The table lists the longitudinal speed of sound, band gap and elastic constant C33 of 7 crystals that contain barium, as calculated with r2SCAN in GPAW.

| crystal | longitudinal speed of sound (km/s) | band gap (eV) | C33 (GPa) |
|---|---|---|---|
| BaCd2P2 (P-3m1) | 4.3 | 1.1 | 101.04 |
| K2BaS2 (P-3m1) | 4.1 | 3.2 | 37.20 |
| BaLi2Se2 (I4/mmm) | 4.0 | 2.1 | 71.68 |
| BaCd2As2 (P-3m1) | 3.8 | 0.7 | 87.86 |
| BaAg2S2 (P-3m1) | 3.8 | 1.3 | 96.36 |
| BaCu2Se2 (I4/mmm) | 3.7 | 0.6 | 99.69 |
| BaPb2 (CdI2 type) | 2.6 | 0.0 | 38.72 |

- Where the band gap is larger, the longitudinal speed of sound is usually higher too.
- BaLi2Se2 does not follow this tendency. Compared with BaCd2P2, it has the larger band gap (2.1 eV against 1.1 eV), but the lower longitudinal speed of sound (4.0 km/s against 4.3 km/s).
- A longitudinal speed of sound of 4.3 km/s is calculated for BaCd2P2, the highest value in the table. The lowest, 2.6 km/s, belongs to BaPb2.